Calculations with GFN1-xTB in tblite gave the Young's modulus, density and bulk modulus of 8 crystals that contain arsenic. The table shows the results. Unlike the other columns, the mean atomic mass is not computed. It is fixed by the formula.

```
crystal       structure  Young's modulus (GPa)  density (g/cm³)  mean atomic mass (u)  bulk modulus (GPa)
In2AsP             Ama2                  51.83             5.11                  83.9               60.14
Ga4SbAsP2         I-42m                  80.96             4.60                  67.2               62.80
In4AsP3            P3m1                  58.57             4.83                  78.4               63.70
Ga5InSbAs2P3         Pm                  80.05             4.74                  69.0               65.27
Ga6SbAs5             Cm                  72.33             5.09                  76.2               55.94
Al3Ga2As3P2         R3m                  83.77             3.80                  50.7               65.29
GaAlAs2            P3m1                  76.10             4.49                  61.6               61.42
GaIn4AsP4          Imm2                  65.45             4.69                  72.8               66.67
```

There is an inverse trend between the Young's modulus and the mean atomic mass. Crystals with a higher Young's modulus mostly show a lower mean atomic mass. An exception is Ga4SbAsP2. Its Young's modulus of 80.96 GPa is higher than the 76.10 GPa of GaAlAs2. Its mean atomic mass of 67.2 u is higher than the 61.6 u of GaAlAs2.